Formation energy, volume per atom and density of states near the Fermi level of crystals that contain vanadium

For 7 crystals that contain vanadium, the formation energy, volume per atom and density of states near the Fermi level were calculated with GPAW at the PBEsol level and are given in the table. The mean atomic mass is not a result of the calculations. It follows directly from the chemical formula.

<table>
<tr><th>crystal</th><th>formation energy (eV/atom)</th><th>mean atomic mass (u)</th><th>volume per atom (Å³)</th><th>DOS within 0.2 eV of the Fermi level (states/eV per atom)</th></tr>
<tr><td>La2VCoO6 (P4/mmm)</td><td>−2.660</td><td>48</td><td>11.16</td><td>0.4</td></tr>
<tr><td>TiTa2VC4 (Pmmm)</td><td>−0.692</td><td>64</td><td>10.27</td><td>0.4</td></tr>
<tr><td>VMoB4 (Pmmm)</td><td>−0.556</td><td>32</td><td>8.20</td><td>0.4</td></tr>
<tr><td>Nb3V2CN4 (Immm)</td><td>−1.054</td><td>45</td><td>9.83</td><td>0.5</td></tr>
<tr><td>VO2 (rutile)</td><td>−2.373</td><td>28</td><td>9.73</td><td>0.5</td></tr>
<tr><td>NbVO4 (Cmmm)</td><td>−2.538</td><td>35</td><td>10.81</td><td>0.6</td></tr>
<tr><td>HfV2PbO6 (Fm-3m)</td><td>−1.918</td><td>58</td><td>10.92</td><td>0.6</td></tr>
</table>

- Of all crystals in the table, La2VCoO6 has the largest volume per atom, at 11.16 Å³. VMoB4 has the smallest, at 8.20 Å³.
- For most crystals in the table, a larger volume per atom corresponds to a lower formation energy.
- One exception is TiTa2VC4. Its volume per atom is larger than that of VO2 (10.27 Å³ against 9.73 Å³), but its formation energy, −0.692 eV/atom, is higher than that of VO2, −2.373 eV/atom.
- For Nb3V2CN4 and VO2, the volume per atom is nearly the same (9.83 Å³, 9.73 Å³), whereas the formation energy is −1.054 eV/atom for Nb3V2CN4 and −2.373 eV/atom for VO2.